Calculated values of volume per atom, maximum atomic spin moment and band gap on the k-point mesh across crystals that contain silver

What follows is a table of volume per atom, maximum atomic spin moment and band gap on the k-point mesh for 9 crystals that contain silver, computed with VASP at the PBE+U level. A gap below 0.1 eV counts as zero.

```
crystal      structure  volume per atom (Å³)  max. spin moment of an atom (μB)  gap on the k-point mesh (eV)
SrCoAgF6            Cc                  16.0                              3.24                           0.4
MnFeAg2O3   P2_12_12_1                  15.5                              4.55                           0.7
MnCr2Ag2O7     P-42_1m                  15.5                              4.50                           0.3
NbFeAgO4        P4_122                  13.2                              3.73                           2.0
LiMn2AgF6       P2_1/m                  13.0                              4.67                           2.4
VCoAg2O4          P2/c                  12.7                              2.69                           0.6
GdTi2AgO6       Pmc2_1                  11.8                              6.84                           2.2
Li3Mn3AgO6          P1                  11.7                              4.54                           0.7
Mn2AgBiO6         Cmmm                  11.4                              3.56                           0.0
```

Of all entries, GdTi2AgO6 has the largest maximum atomic spin moment, at 6.84 μB, while VCoAg2O4 has the smallest maximum atomic spin moment, at 2.69 μB. Across the table, crystals with a larger band gap on the k-point mesh tend to have a larger maximum atomic spin moment as well, although the trend is not strict. Set against MnCr2Ag2O7, VCoAg2O4 breaks the pattern: with 0.6 eV its band gap on the k-point mesh is larger than the 0.3 eV of MnCr2Ag2O7, but with 2.69 μB its maximum atomic spin moment is smaller than the 4.50 μB of MnCr2Ag2O7.